## Elastic constant C11 and transverse speed of sound of crystals of two elements

Values of elastic constant C11 and transverse speed of sound are given for 9 crystals of two elements. All were obtained from PET-OMat-S calculations performed with UPET 0.3.1.

\begin{tabular}{lrr}
\hline
crystal & C11 (GPa) & transverse speed of sound (km/s) \\
\hline
Al2O3 (R-3c) & 453 & 6.2 \\
Mn5Ga3 (P6\_3/mcm) & 160 & 2.4 \\
HfP (rock salt) & 343 & 2.8 \\
ZrSe (NiAs type) & 203 & 3.5 \\
ScAg (CsCl type) & 90 & 1.9 \\
TbBi (rock salt) & 126 & 1.7 \\
W5Ge3 (P6\_3/mcm) & 304 & 2.0 \\
YHg (CsCl type) & 87 & 1.7 \\
FeNi2 (P-6m2) & 276 & 3.0 \\
\hline
\end{tabular}

The elastic constant C11 is highest for Al2O3, at 453 GPa, and lowest for YHg, at 87 GPa. Where the elastic constant C11 is higher, the transverse speed of sound is mostly higher too. HfP departs from this tendency: its elastic constant C11 is higher than that of ZrSe (343 GPa against 203 GPa), yet its transverse speed of sound is lower (2.8 km/s against 3.5 km/s).